**Computed formation energy and mean nearest-neighbour distance of crystals that contain arsenic**

Here we list formation energy and mean nearest-neighbour distance for 9 crystals that contain arsenic. The calculations used PBE+D3(BJ) and were run in CP2K. Mean atomic mass comes from the chemical formula, not from the calculations.

```
crystal,mean atomic mass (u),formation energy (eV/atom),mean nearest-neighbour distance (Å)
Al4AsP3 (R3m),34,-0.5586,2.37
Al5SbAs3P (Cm),51,-0.3795,2.44
Ga2InAsN2 (I-4m2),60,-0.0933,2.14
Ga4As3P (Cm),67,-0.3182,2.41
CdSiAs2 (R3m),73,0.1081,2.42
Ga5SbAs3P (Cm),73,-0.2803,2.45
In5SbAs3P (Cm),95,-0.1463,2.64
Ga2In4Sb3As3 (Cm),99,-0.1039,2.63
Bi4AsBrO4 (C2/m),105,-0.8344,2.47
```

The largest mean nearest-neighbour distance belongs to In5SbAs3P (2.64 Å). The smallest mean nearest-neighbour distance belongs to Ga2InAsN2 (2.14 Å). As a rule of thumb, a higher mean atomic mass comes with a larger mean nearest-neighbour distance in this table. Some crystals do not follow it. Ga4As3P is an exception. Its mean atomic mass is higher than that of Al5SbAs3P (67 u against 51 u). Yet its mean nearest-neighbour distance is smaller: 2.41 Å against 2.44 Å. Series with one element going down a group: Al5SbAs3P 2.44 Å, Ga5SbAs3P 2.45 Å, In5SbAs3P 2.64 Å. Each step gives a higher value of mean nearest-neighbour distance.